Computed values for crystals that contain magnesium: band gaps

The following table gives calculated values for 10 crystals that contain magnesium: the band gaps, obtained with MS2 in VASP. These calculations use structures that had already been relaxed with PBEsol. Unlike the other columns, the mean atomic mass comes from the formula alone and was not calculated.

| crystal | band gap (eV) | mean atomic mass (u) |
|---|---|---|
| MgMn4O8 (R-3m) | 0.0 | 28.6 |
| Mg3Ni3As4 (P-43m) | 0.0 | 54.9 |
| Mg14SnSb (Amm2) | 0.0 | 36.3 |
| Mg3Ru2 (P4_132) | 0.0 | 55.0 |
| MgCdAsI (R3m) | 0.3 | 84.6 |
| MgCdCu4Si2Se8 (Pm) | 1.0 | 67.4 |
| MgZn2CdTe4 (P3m1) | 1.2 | 97.2 |
| MgAg2SiSe4 (I-4) | 1.5 | 73.0 |
| MgZn3S4 (P3m1) | 2.8 | 43.6 |
| MgZnAl4O8 (F-43m) | 4.8 | 23.3 |

Comparing the band gap with the mean atomic mass, no clear pattern appears in these data. Averaged over the 3 crystals that contain zinc, the band gap comes to 2.9 eV, compared with 0.4 eV for the rest.